This table covers 8 crystals that contain molybdenum. It shows formation energy, density and mean nearest-neighbour distance. These were computed with PBEsol, using GPAW 26.7.0. The mean atomic mass does not depend on the method. It follows from the formula.

| crystal | structure | formation energy (eV/atom) | density (g/cm³) | mean nearest-neighbour distance (Å) | mean atomic mass (u) |
|---|---|---|---|---|---|
| WMoPb2O8 | I-4 | -1.8895 | 7.8 | 1.9142 | 68.52 |
| MoN | wurtzite | -0.2936 | 7.9 | 1.9652 | 54.98 |
| W2Mo2BP | P2_1 | -0.1510 | 12.1 | 2.2642 | 100.23 |
| ZrCo4Mo | F-43m | -0.1341 | 9.4 | 2.4970 | 70.48 |
| Nb3Co2Mo | Fmm2 | -0.1565 | 9.3 | 2.5247 | 82.09 |
| MoAs | P6_3/mmc | -0.2746 | 9.0 | 2.5339 | 85.44 |
| TaW2Mo | Ama2 | 0.1039 | 16.4 | 2.6092 | 161.15 |
| TiMo7 | Im-3m | -0.0905 | 9.8 | 2.7063 | 89.94 |

TiMo7 has the largest mean nearest-neighbour distance, at 2.7063 Å. WMoPb2O8 has the smallest, at 1.9142 Å. Crystals with a larger mean nearest-neighbour distance mostly have a higher formation energy as well. Compare MoAs with W2Mo2BP. MoAs has the larger mean nearest-neighbour distance: 2.5339 Å against 2.2642 Å. Its formation energy is lower, though: -0.2746 eV/atom against -0.1510 eV/atom.